Table entries give the band gaps for 8 crystals that contain oxygen. These values come from mBJ calculations carried out in VASP 6.6.1. Each crystal structure had first been relaxed using PBEsol. Unlike the other columns, the mean atomic mass comes from the formula alone.

| crystal | structure | mean atomic mass (u) | band gap (eV) |
|---|---|---|---|
| CaHfTiPbO6 | Pm | 57.0 | 3.59 |
| ZrPbO4 | I4_1/amd | 60.4 | 1.97 |
| Li2PbO3 | C2/c | 44.8 | 2.02 |
| Sr3HfTi2O9 | Cmmm | 45.4 | 3.25 |
| TaNbAg2O6 | P4/m | 58.6 | 1.36 |
| NaScO2 | R-3m | 25.0 | 5.56 |
| Y2GeO5 | C2/c | 41.3 | 6.42 |
| MgO | P6_3/mmc | 20.2 | 4.69 |

A higher mean atomic mass usually goes together with a smaller band gap in this table. The tendency does not hold for CaHfTiPbO6 and Li2PbO3: CaHfTiPbO6 has the higher mean atomic mass, 57.0 u against 44.8 u, but a larger band gap, 3.59 eV against 2.02 eV. The band gap ranges from 1.36 eV for TaNbAg2O6 to 6.42 eV for Y2GeO5.